The table lists the outward shift of the neighbours and defect formation energy of 10 point defects in crystals that contain nitrogen, calculated with PET-OMat-S in UPET.

```
crystal,crystal structure,defect,mean outward shift of neighbours (Å),defect formation energy (eV)
Ta2Nb2CN3,P3m1,"Ta vacancy (next to 3 C and 3 N), cell of 31 atoms",0.105,4.58
Ta2NbN3,Pmc2_1,"Nb vacancy, cell of 23 atoms",0.099,3.18
HfTi2NbN4,Pmm2,"Nb vacancy, cell of 31 atoms",0.014,1.01
Al4In2As5N,P3m1,"In-on-Al antisite (site 2 of 4), cell of 36 atoms",0.146,0.66
CrMo3C2N2,P-6m2,"C vacancy, cell of 31 atoms",0.039,1.48
TaMoN2,P-3m1,"N vacancy (site 2 of 2), cell of 31 atoms",0.025,2.35
Ca2ZnN2,I4/mmm,"N vacancy, cell of 24 atoms",0.031,1.31
TaNb2N3,P-62m,"Ta vacancy, cell of 35 atoms",0.107,2.87
AlIn2N3,P3m1,"Al vacancy (site 2 of 2), cell of 35 atoms",0.547,7.28
Si2GeN4,P1,"N vacancy (site 8 of 16), cell of 27 atoms",-0.043,3.79
```

The Al vacancy in AlIn2N3 has the largest outward shift of the neighbours in the table, 0.547 Å. The smallest value, -0.043 Å, belongs to the N vacancy in Si2GeN4. Among the crystals listed, the outward shift of the neighbours gives no clear indication of the defect formation energy. The defects considered are neutral. Their energies are given with respect to exchange of atoms with the pure elements.